Crystals that contain silicon, calculated Young's modulus, elastic constant C11 and Grüneisen parameter

This record gives calculated Young's modulus, elastic constant C11 and Grüneisen parameter for 16 crystals that contain silicon. The calculations were run in VASP 6.6.1 with PBEsol.

| crystal | Young's modulus (GPa) | C11 (GPa) | Grüneisen parameter at 300 K |
|---|---|---|---|
| PtIrSi (half-Heusler) | 263 | 484.4 | 1.95 |
| CrSi2 (P6_422) | 397 | 434.5 | 1.65 |
| CoSi (P2_13) | 327 | 408.1 | 1.81 |
| TiSi2C3 (I-4m2) | 216 | 405.9 | 0.61 |
| CaMgSi2O6 (R-3) | 195 | 360.7 | 1.04 |
| TcSi (P2_13) | 296 | 355.2 | 1.69 |
| RuWSi (half-Heusler) | 230 | 324.5 | 1.47 |
| NbNiRuSi2 (I-4m2) | 229 | 302.0 | 1.88 |
| LuRu2Si2 (I4/mmm) | 205 | 272.9 | 1.48 |
| ZrSiS (P4/nmm) | 234 | 268.7 | 1.51 |
| TiPtSi (half-Heusler) | 195 | 247.0 | 1.54 |
| LuNi2Si2 (I4/mmm) | 189 | 244.5 | 1.70 |
| SiGe2C (P-4m2) | 185 | 204.7 | 0.74 |
| Si3Ge (R3m) | 146 | 175.1 | 0.56 |
| SrAlSiH (P3m1) | 103 | 151.7 | 1.15 |
| SiSn (zinc blende) | 95 | 98.4 | 0.59 |

A larger Grüneisen parameter mostly went together with a higher Young's modulus. Against the tendency, LuNi2Si2 shows a larger Grüneisen parameter than RuWSi (1.70 vs. 1.47), while its Young's modulus is lower (189 GPa vs. 230 GPa). The Grüneisen parameter was largest for PtIrSi (1.95) and smallest for Si3Ge (0.56).